### Calculated band gaps of crystals of two elements

For 8 crystals of two elements, the band gaps were calculated with LDA using ABINIT, and the results are gathered in the following table. The crystal structures used in these calculations had previously been relaxed with HSE06. The mean atomic mass requires no calculation, since it is fixed by the chemical formula alone.

| crystal | band gap (eV) | mean atomic mass (u) |
|---|---|---|
| PbTe (rock salt) | 0.703 | 167.40 |
| SnS2 (Fd-3m) | 1.073 | 60.94 |
| Bi2O3 (P-3m1) | 1.104 | 93.19 |
| SiS2 (I-42d) | 3.068 | 30.74 |
| Ta2O5 (C2/m) | 3.215 | 63.13 |
| SiO2 (C222_1) | 5.474 | 20.03 |
| SiO2 (I-42d) | 5.640 | 20.03 |
| CaF2 (fluorite) | 6.929 | 26.02 |

The largest band gap in the table is found for CaF2, namely 6.929 eV, and the smallest for PbTe, namely 0.703 eV. Broadly speaking, the band gap falls as the mean atomic mass rises in this set, so that crystals with a higher mean atomic mass mostly show a smaller band gap. CaF2 runs against this tendency: its mean atomic mass of 26.02 u is higher than that of SiO2 (C222_1) (20.03 u), yet its band gap, 6.929 eV, is larger than the 5.474 eV found for SiO2 (C222_1). Taken as a group, the 3 crystals that contain silicon show a mean band gap of 4.727 eV, compared with 2.605 eV for the others.